Computed longitudinal speed of sound and elastic constant C44: crystals that contain silicon

This table holds calculated longitudinal speed of sound and elastic constant C44 of 8 crystals that contain silicon. Method: GFN1-xTB, program: tblite.

| crystal | structure | longitudinal speed of sound (km/s) | C44 (GPa) |
|---|---|---|---|
| Si6Ge7Sn | R3 | 5.614 | 33.52 |
| TiSi4GeN8 | F-43m | 9.227 | 145.37 |
| Co3PdSi4 | R3 | 5.944 | 59.47 |
| TaSi5C6 | P31m | 8.001 | 71.76 |
| Si7Ge3 | R3m | 6.725 | 37.98 |
| Si5SnN8 | I-4 | 8.324 | 87.55 |
| Si3Ge3Sn2 | P3m1 | 4.478 | 17.63 |
| Si2Ge5Sn3 | R3m | 4.400 | 22.42 |

A higher elastic constant C44 is mostly found in crystals whose longitudinal speed of sound is higher. Si7Ge3 does not fit this trend. Its longitudinal speed of sound is higher than that of Co3PdSi4 (6.725 km/s against 5.944 km/s), yet its elastic constant C44 is lower (37.98 GPa against 59.47 GPa).